This entry lists 13 crystals that contain magnesium together with their band gap and volume per atom, which I obtained from PBE+D3(BJ) calculations in GPAW 26.7.0. The column with mean atomic mass is taken from the formula, not from any calculation.

| crystal | band gap (eV) | mean atomic mass (u) | volume per atom (Å³) |
|---|---|---|---|
| MgH2O2 (P-3m1) | 4.535 | 12 | 7.95 |
| Sr2Li2Mg2O5 (P-3m1) | 3.294 | 29 | 11.70 |
| MgZnO2 (Cmmm) | 2.047 | 30 | 12.51 |
| Mg2C (antifluorite) | 0.743 | 20 | 12.99 |
| MgCu2 (P6/mmm) | 0.000 | 50 | 13.80 |
| MgCdNF (P3m1) | 0.000 | 42 | 15.31 |
| MgSbSe3 (R-3) | 0.870 | 77 | 25.67 |
| Mg2Pb (antifluorite) | 0.000 | 85 | 25.98 |
| MgZnAsI (P3m1) | 0.562 | 73 | 28.44 |
| Mg2TeSe (P-4m2) | 2.053 | 64 | 29.18 |
| MgZn2Te3 (P6_3mc) | 1.447 | 90 | 29.59 |
| MgCdTe2 (I-42d) | 1.651 | 98 | 33.51 |
| CaMg2I6 (C2/m) | 3.483 | 94 | 35.44 |

I see the volume per atom and the mean atomic mass rising together in most cases: a crystal with a larger volume per atom usually has a higher mean atomic mass. Compare Mg2TeSe with MgSbSe3: the first has the larger volume per atom (29.18 Å³ against 25.67 Å³) and still the lower mean atomic mass (64 u against 77 u). The volume per atom ranges from 7.95 Å³ for MgH2O2 to 35.44 Å³ for CaMg2I6.